# Data set: films with (11-20) faces and their electron affinity and minimum direct gap

Each row of the table is one of 7 films with (11-20) faces. The columns give electron affinity and minimum direct gap, calculated with LDA and the program GPAW 26.7.0 with local orbitals. The geometries used here come from an earlier relaxation with PBE.

| crystal | crystal structure | film | electron affinity (eV) | minimum direct gap (eV) |
|---|---|---|---|---|
| In2SbAs(11-20) | P3m1 | 6.8 Å | 4.369 | 1.04 |
| AlGa2P3(11-20) | P3m1 | 5.8 Å | 5.177 | 0.60 |
| GaAlP2(11-20) | P3m1 | 3.9 Å | 3.893 | 2.18 |
| CdHgSeS(11-20) | R3m | 4.3 Å | 4.303 | 1.58 |
| GaInSb2(11-20) | P3m1 | 6.8 Å | 4.437 | 0.94 |
| PbSnS2(11-20) | R-3m | 8.4 Å | 3.627 | 1.13 |
| MgTe(11-20) | wurtzite | 6.9 Å | 3.532 | 2.55 |

Compare any two crystals in the table. In most cases, the one with the larger minimum direct gap has the smaller electron affinity. GaAlP2(11-20) and PbSnS2(11-20) run against this tendency. Although GaAlP2(11-20) has the larger minimum direct gap (2.18 eV, compared with 1.13 eV for PbSnS2(11-20)), its electron affinity of 3.893 eV is larger than the 3.627 eV of PbSnS2(11-20).